We computed the minimum direct gap, mean nearest-neighbour distance, layer spacing and energy above the bulk of 6 sheets that contain phosphorus with r2SCAN+D3(BJ) in the unnamed plane-wave code. The values are listed below.

```
crystal        form  minimum direct gap (eV)  mean nearest-neighbour distance (Å)  layer spacing (Å)  energy above the bulk (J/m²)
MgPSe3     2 layers                      2.5                               2.3010             6.7423                          0.29
AgBiP2Se6  4 layers                      1.8                               2.3266             6.6764                          0.31
Ge3As2P    2 layers                      1.4                               2.3901             6.7871                          0.37
Sn2AsPCl2  2 layers                      0.7                               2.4035             6.5378                          0.30
ZrTiP2Cl2  2 layers                      1.4                               2.4817             6.0091                          0.36
TiPBr      2 layers                      1.0                               2.4928             6.0917                          0.42
```

- The largest minimum direct gap in the table belongs to MgPSe3, with 2.5 eV, and the smallest minimum direct gap to Sn2AsPCl2, with 0.7 eV.
- In most cases, a larger mean nearest-neighbour distance goes together with a smaller minimum direct gap.
- The trend does not hold for ZrTiP2Cl2 and Sn2AsPCl2. Although ZrTiP2Cl2 has the larger mean nearest-neighbour distance of the two (2.4817 Å against 2.4035 Å), its minimum direct gap is larger than that of Sn2AsPCl2 (1.4 eV against 0.7 eV).